**Computed ionisation energy and minimum direct gap for sheets that contain sulfur**

We calculated the ionisation energy and minimum direct gap of 16 sheets that contain sulfur with HSE06@PBE, using GPAW 26.7.0, and collected the results in the table. All structures had first been relaxed with a separate method, PBE+D3(BJ).

```
crystal,form,ionisation energy (eV),minimum direct gap (eV)
AgSO3F,2 layers,8.1,3.94
Pd3P2S8,single layer,7.3,2.97
SnS2,"turned 180°, S over Sn",7.3,2.46
In2S3,3 layers,7.3,1.62
ZrSn3S8,2 layers,7.2,2.11
SiS2,2 layers,7.2,4.40
ZnPS3,2 layers,6.7,3.58
Bi2S3,"parallel, S over S",6.6,1.66
PtS2,"parallel, S over Pt",6.5,2.26
ReSeS,2 layers,5.5,1.87
Au2WS4,2 layers,5.5,1.85
LaBiS2O,2 layers,5.4,1.02
WMoS4,3 layers,5.4,2.10
Bi4Te4SeS,2 layers,5.2,0.88
Bi2S2O,single layer,5.2,1.23
CaBiS2F,single layer,5.1,1.15
```

There is a clear tendency in the table. Crystals whose ionisation energy is higher usually have a minimum direct gap that is larger. An exception is In2S3: its ionisation energy is higher than that of PtS2 (7.3 eV against 6.5 eV), yet its minimum direct gap is smaller (1.62 eV against 2.26 eV).

Take the 5 crystals that contain bismuth. Their mean ionisation energy is 5.5 eV, against 6.7 eV for the others. AgSO3F has the highest ionisation energy, 8.1 eV, and CaBiS2F the lowest, 5.1 eV. Compare In2S3 and SiS2: the ionisation energy is almost equal (7.3 eV against 7.2 eV), while the minimum direct gap is 1.62 eV against 4.40 eV.